**Crystals of four elements and their maximum zone-centre phonon frequency without LO shift and effective electron mass**

Below you'll find maximum zone-centre phonon frequency without LO shift and effective electron mass for 14 crystals of four elements. These are calculated values. I used VASP with PBE. The mean atomic mass is not a result of the runs. It comes from the formula.

| crystal | max. phonon at Γ, no LO shift (cm⁻¹) | electron mass (mₑ) | mean atomic mass (u) |
|---|---|---|---|
| K2CaC2O6 (R-3m) | 1385.04 | 0.667 | 21.66 |
| ZrHfGe2O8 (I-4m2) | 861.13 | 0.477 | 45.25 |
| Sr2CaMoO6 (Fm-3m) | 816.80 | 0.877 | 40.73 |
| Al3BP2N2 (Pm) | 813.13 | 0.369 | 22.71 |
| SrCaZr2O6 (P4/mmm) | 776.28 | 0.517 | 40.61 |
| NaLaZr2O6 (I-42m) | 774.68 | 1.227 | 44.03 |
| Ba2TiSnO6 (P4mm) | 691.62 | 0.510 | 53.72 |
| Al3Ga2Sb2As3 (Cm) | 340.47 | 0.044 | 68.87 |
| Zn3HgSeS3 (P3m1) | 317.01 | 0.100 | 71.49 |
| CaZnAsI (Pmm2) | 273.18 | 0.222 | 76.82 |
| Cs2CdHgCl6 (Fm-3m) | 256.47 | 0.180 | 79.15 |
| Zr2Rh2BiSb (R3m) | 209.31 | 1.682 | 119.83 |
| RbCaIBr2 (Pmma) | 193.85 | 0.354 | 82.45 |
| Cs2Sn2Br3Cl3 (P-4m2) | 181.55 | 0.175 | 84.93 |

Of all these crystals, K2CaC2O6 has the highest maximum zone-centre phonon frequency without LO shift and Cs2Sn2Br3Cl3 the lowest. The values are 1385.04 cm⁻¹ and 181.55 cm⁻¹. Mean atomic mass and maximum zone-centre phonon frequency without LO shift tend to go opposite ways. Where the mean atomic mass is higher, the maximum zone-centre phonon frequency without LO shift is usually lower.

The trend breaks for ZrHfGe2O8 and SrCaZr2O6. Their mean atomic masses are 45.25 u and 40.61 u, their maximum zone-centre phonon frequencies without LO shift 861.13 cm⁻¹ and 776.28 cm⁻¹. So ZrHfGe2O8 has the higher mean atomic mass but a higher maximum zone-centre phonon frequency without LO shift. The 6 crystals that contain oxygen have a mean maximum zone-centre phonon frequency without LO shift of 884.26 cm⁻¹. The others average 323.12 cm⁻¹.